### Crystals that contain oxygen: effective hole mass and band gap

This table holds calculated effective hole mass and band gap of 17 crystals that contain oxygen. Method: r2SCAN, program: VASP 6.6.1. All geometries come from an earlier relaxation with PBE.

```json
[
  {"crystal": "NaAgO (I4/mmm)", "hole mass (mₑ)": 3.5, "band gap (eV)": 1.55},
  {"crystal": "MgGeO2 (C2/m)", "hole mass (mₑ)": 1.4, "band gap (eV)": 2.74},
  {"crystal": "MgZn3Cd2O6 (Cm)", "hole mass (mₑ)": 0.7, "band gap (eV)": 0.98},
  {"crystal": "ScBi3Se2O4 (Amm2)", "hole mass (mₑ)": 0.7, "band gap (eV)": 1.54},
  {"crystal": "Li3PO4 (Pmn2_1)", "hole mass (mₑ)": 3.3, "band gap (eV)": 6.64},
  {"crystal": "GdLuO3 (P3m1)", "hole mass (mₑ)": 0.9, "band gap (eV)": 4.41},
  {"crystal": "BaTiAl2O6 (P4/mmm)", "hole mass (mₑ)": 1.8, "band gap (eV)": 0.55},
  {"crystal": "TiSi2SnO8 (Pmmm)", "hole mass (mₑ)": 1.6, "band gap (eV)": 2.01},
  {"crystal": "HfGeO3 (Amm2)", "hole mass (mₑ)": 0.8, "band gap (eV)": 2.83},
  {"crystal": "BaSr2P2O8 (R-3m)", "hole mass (mₑ)": 2.1, "band gap (eV)": 6.06},
  {"crystal": "LaAl2FeO6 (R32)", "hole mass (mₑ)": 1.4, "band gap (eV)": 1.01},
  {"crystal": "BaZrAl2O6 (Imm2)", "hole mass (mₑ)": 1.3, "band gap (eV)": 3.77},
  {"crystal": "HfCdSi2O7 (C2)", "hole mass (mₑ)": 2.4, "band gap (eV)": 4.20},
  {"crystal": "LuYAl2O6 (I-42m)", "hole mass (mₑ)": 1.1, "band gap (eV)": 4.38},
  {"crystal": "K6IBrO2 (P4/mmm)", "hole mass (mₑ)": 1.4, "band gap (eV)": 1.36},
  {"crystal": "MgSeO (R3)", "hole mass (mₑ)": 1.2, "band gap (eV)": 1.72},
  {"crystal": "ScNbPb2O6 (Amm2)", "hole mass (mₑ)": 0.6, "band gap (eV)": 3.22}
]
```

The largest band gap belongs to Li3PO4 (6.64 eV), the smallest to BaTiAl2O6 (0.55 eV). In this table the band gap and the effective hole mass show no clear relation. With almost equal band gap (1.55 eV and 1.54 eV), NaAgO and ScBi3Se2O4 still differ in effective hole mass, at 3.5 mₑ and 0.7 mₑ.